### Notes on density and mean nearest-neighbour distance in crystals of space group Pnma

Calculated density and mean nearest-neighbour distance for 17 crystals of space group Pnma (PBEsol, VASP). Unlike the other columns, the mean atomic mass follows from the formula alone.

| crystal | mean atomic mass (u) | density (g/cm³) | mean nearest-neighbour distance (Å) |
|---|---|---|---|
| FeB2 | 25.82 | 6.1 | 1.83 |
| LiTa2O5 | 56.10 | 7.4 | 1.91 |
| CdTiO3 | 41.65 | 6.3 | 2.02 |
| CdSnO3 | 55.82 | 7.6 | 2.11 |
| LaYO3 | 55.16 | 6.1 | 2.26 |
| CrP | 41.48 | 5.9 | 2.28 |
| EuH2 | 51.33 | 6.9 | 2.34 |
| ScCoSi | 43.99 | 5.2 | 2.43 |
| PdSi | 67.25 | 7.7 | 2.43 |
| Na2ZnBr4 | 61.57 | 3.5 | 2.55 |
| ZrIrSi | 103.84 | 10.9 | 2.55 |
| ZrTaSi | 100.09 | 9.5 | 2.65 |
| CeNiSn | 105.84 | 8.6 | 2.67 |
| TlAgS | 114.77 | 8.3 | 2.69 |
| TlAgSe | 130.41 | 9.3 | 2.81 |
| Mg2Hg | 83.07 | 6.7 | 2.88 |
| CaZrTe3 | 102.82 | 5.7 | 2.91 |

CaZrTe3 has the largest mean nearest-neighbour distance, at 2.91 Å. FeB2 has the smallest, at 1.83 Å. Where the mean atomic mass is higher, the mean nearest-neighbour distance tends to be larger as well. Compare LiTa2O5 with CrP: LiTa2O5 has the higher mean atomic mass (56.10 u against 41.48 u) but the smaller mean nearest-neighbour distance (1.91 Å against 2.28 Å).